Crystals that contain selenium, calculated density and band gap

For 12 crystals that contain selenium, density and band gap were calculated with WC, using SIESTA.

```
crystal	density (g/cm³)	band gap (eV)
ScGa2InSe6 (R3)	5.5	0.4
In2Cu2Se3S (C2)	5.5	0.0
Hg2TeSe (R3m)	7.9	0.0
MgZnCdSe3 (P3m1)	4.7	1.1
Hg3Te2Se (C222)	7.7	0.0
VCu3Se4 (P-43m)	5.5	0.8
AgBiSe2 (R3m)	6.6	1.0
GeSnSe4 (I-4)	4.8	0.9
TlCuSe2 (I-42d)	6.8	0.0
Cd4TeSe3 (Cm)	5.6	0.4
ZnBeTeSe (P3m1)	5.1	1.4
Zn3Cd2Se2S3 (R3m)	4.9	0.8
```

Hg2TeSe has the highest density in the table, 7.9 g/cm³, and MgZnCdSe3 the lowest, 4.7 g/cm³. Crystals with a larger band gap mostly have a lower density. Compare AgBiSe2 and ScGa2InSe6: the band gap is larger for AgBiSe2 (1.0 eV, against 0.4 eV), but the density is higher (6.6 g/cm³, against 5.5 g/cm³).